The following table gives elastic constant C33, minimum optical phonon frequency and bulk modulus for each of 14 crystals of space group P4/mmm that contain oxygen, as calculated at the PET-OMat-S level in UPET.

```
crystal	C33 (GPa)	min. optical phonon at Γ (cm⁻¹)	bulk modulus (GPa)
SrCoNO2	182.2	-130	110.48
RbYMo2O6	360.3	-119	155.24
SrFe2SnO6	225.9	-137	140.70
CsYHf2O6	355.9	-151	160.61
Ba2VAsO6	209.1	-293	129.17
RbYV2O6	373.1	-177	166.19
Ba2NbInO6	193.8	-220	129.85
MoTeO6	544.0	-322	178.77
Sr2FePtO6	209.2	-262	135.97
Ba2VPO6	159.4	-590	120.09
PrAlSO2	255.2	-204	139.79
Ba2TaInO6	194.4	-160	133.41
Ba2VSbO6	217.2	96	134.81
Sr2TaVO6	327.0	-95	153.21
```

- The bulk modulus and the elastic constant C33 tend to rise together: a higher bulk modulus usually comes with a higher elastic constant C33.
- Against this trend, SrFe2SnO6 has a higher bulk modulus than PrAlSO2 (140.70 GPa versus 139.79 GPa), and still the elastic constant C33 of SrFe2SnO6 is lower: 225.9 GPa against 255.2 GPa.
- Of all entries, Ba2VPO6 shows the lowest elastic constant C33, 159.4 GPa, and MoTeO6 the highest, 544.0 GPa.

Negative entries in the phonon table are how imaginary frequencies are listed. Any such entry means that the structure, as given, is not stable.